The table lists the ionisation energy and minimum direct gap of 14 films that contain oxygen, calculated with LDA+U in SIESTA. The structures had been relaxed beforehand with PBEsol.

| crystal | crystal structure | film | ionisation energy (eV) | minimum direct gap (eV) |
|---|---|---|---|---|
| Sr2ZrTiO6(100) | I4/m | 5.6 Å | 5.34 | 3.97 |
| Sr2HfTiO6(100) | I4/m | 8.4 Å | 6.18 | 3.26 |
| MgTiO3(11-20) | R-3 | 10.1 Å | 6.97 | 3.20 |
| TiGeO4(100) | Pmn2_1 | 5.8 Å | 8.04 | 3.01 |
| MgTi2O5(001) | Cmcm | 15.0 Å | 6.20 | 3.00 |
| HfTiO4(001) | P2_1 | 15.2 Å | 4.39 | 2.96 |
| ZrTiO4(100) | Pmma | 5.8 Å | 6.59 | 2.95 |
| YVO4(110) | I4_1/amd | 10.1 Å | 7.64 | 2.86 |
| TiO2(001) | Pbcn | 9.8 Å | 7.06 | 2.82 |
| MgV2O6(110) | C2/m | 13.0 Å | 7.53 | 2.40 |
| TaVO5(010) | P2_1/m | 9.3 Å | 6.41 | 1.25 |
| Cu2O(111) | Pn-3m | 4.9 Å | 5.82 | 1.13 |
| TiSiO4(010) | Cmmm | 9.5 Å | 7.62 | 0.86 |
| Ti2O3(100) | Pnma | 3.9 Å | 4.57 | 0.54 |

Of all entries, TiGeO4(100) has the highest ionisation energy, at 8.04 eV, and HfTiO4(001) the lowest, at 4.39 eV. Within this set, minimum direct gap and ionisation energy appear unrelated. Compare HfTiO4(001) and ZrTiO4(100). Their minimum direct gaps are close, 2.96 eV and 2.95 eV, yet their ionisation energies are 4.39 eV and 6.59 eV.